### Crystals that contain bismuth, with calculated volume per atom and formation energy

The volume per atom and formation energy listed here for 11 crystals that contain bismuth are calculated values. We obtained them with PBE+D3(BJ) in VASP 6.6.1. The column with the mean atomic mass was not calculated. It is simply worked out from the chemical formula.

| crystal | volume per atom (Å³) | mean atomic mass (u) | formation energy (eV/atom) |
|---|---|---|---|
| GaBiO3 (R3c) | 12.25 | 65 | -1.5991 |
| BiSbS3 (R3m) | 24.52 | 85 | -0.3992 |
| PrBiSe2Cl2 (P4mm) | 24.27 | 96 | -1.4154 |
| BiSeBr (Pnma) | 29.20 | 123 | -0.6633 |
| Bi3As3Te4Se2 (P3m1) | 27.89 | 127 | -0.0900 |
| VBiTe4 (P-6m2) | 27.01 | 128 | -0.0703 |
| In4Bi2Te8Se (Cm) | 30.84 | 132 | -0.2506 |
| BiSbTe3 (P2_1/m) | 32.65 | 143 | -0.1756 |
| NbBi2SbI2 (P-6m2) | 28.40 | 148 | 0.0495 |
| GaIn5Bi5Sb (Pmm2) | 28.49 | 151 | 0.0013 |
| Bi7AsSe4 (P3m1) | 29.12 | 154 | -0.1629 |

BiSbTe3 has the largest volume per atom in the table, at 32.65 Å³. The smallest volume per atom belongs to GaBiO3, at 12.25 Å³. As a rule, the mean atomic mass is higher where the volume per atom is larger. This is a tendency, not a strict law. BiSeBr and NbBi2SbI2 go against this tendency. BiSeBr has the larger volume per atom of the two (29.20 Å³ against 28.40 Å³), yet its mean atomic mass (123 u) is lower than that of NbBi2SbI2 (148 u).